### Memo on longitudinal speed of sound and elastic constant C44 of crystals of space group R-3m

The longitudinal speed of sound and elastic constant C44 of 9 crystals of space group R-3m are tabulated below. I obtained them from calculations with PET-OMat-S, carried out in UPET.

```
crystal      longitudinal speed of sound (km/s)  C44 (GPa)
NbWSi2                                     5.41      111.8
TiCr4C5                                    9.05      186.4
SrLi2Ga                                    3.31       10.0
Sc2AlInN4                                  7.96       92.3
Nb2W3Mo3                                   5.44      114.5
Cs2ZrFe3F12                                3.73       16.1
Zr2Hf2CN3                                  6.47      160.3
ZrHf4N5                                    5.89      166.9
SiSn4                                      3.71       20.3
```

In general, a higher longitudinal speed of sound goes with a higher elastic constant C44 in this set, with some exceptions. One exception is Sc2AlInN4: its longitudinal speed of sound is higher than that of Nb2W3Mo3 (7.96 km/s against 5.44 km/s), yet its elastic constant C44 is lower (92.3 GPa against 114.5 GPa).